Crystals of three elements compared by formation energy, maximum zone-centre phonon frequency without LO shift, minimum optical phonon frequency and volume per atom

The table lists formation energy, maximum zone-centre phonon frequency without LO shift, minimum optical phonon frequency and volume per atom for 12 crystals of three elements. All values were calculated with SevenNet-l3i5 in SevenNet 0.13.0.

| crystal | structure | formation energy (eV/atom) | max. phonon at Γ, no LO shift (cm⁻¹) | min. optical phonon at Γ (cm⁻¹) | volume per atom (Å³) |
|---|---|---|---|---|---|
| TaWGe | I4mm | -0.11 | 193.58 | 91.95 | 16.43 |
| TaNbP2 | Cm | -0.97 | 353.44 | 111.22 | 16.04 |
| KBrF6 | R-3 | -1.59 | 564.54 | 14.18 | 15.71 |
| Fe2RuPb | Heusler | 0.54 | 176.10 | 27.39 | 15.38 |
| LaYO3 | P3m1 | -3.44 | 474.62 | 109.11 | 15.31 |
| Pd4Si3Ge | R3 | -0.42 | 269.60 | 68.06 | 14.76 |
| TaW3Si5 | Cm | -0.30 | 445.39 | 63.08 | 14.71 |
| TaSbO4 | Pmn2_1 | -2.03 | 727.28 | -63.17 | 14.47 |
| YNbO4 | P2_1/c | -3.00 | 775.76 | -159.87 | 13.62 |
| GeTeO4 | Cmmm | -1.13 | 621.87 | 48.24 | 12.06 |
| ScGaO3 | I4/mcm | -2.37 | 817.89 | -312.68 | 10.56 |
| Mg4Zn3O7 | Cm | -2.11 | 542.33 | 116.87 | 9.88 |

TaWGe has the largest volume per atom in the table, 16.43 Å³. Mg4Zn3O7 has the smallest volume per atom, 9.88 Å³. Where the maximum zone-centre phonon frequency without LO shift is higher, the volume per atom is mostly smaller. KBrF6 breaks the tendency. With 564.54 cm⁻¹, its maximum zone-centre phonon frequency without LO shift is higher than the 269.60 cm⁻¹ of Pd4Si3Ge. Its volume per atom of 15.71 Å³ is larger than the 14.76 Å³ of Pd4Si3Ge. Averaged over the 6 crystals that contain oxygen, the volume per atom is 12.65 Å³. Over all other crystals it is 15.51 Å³.

Negative values in the table mark imaginary frequencies. An imaginary mode means the structure is not stable in this form.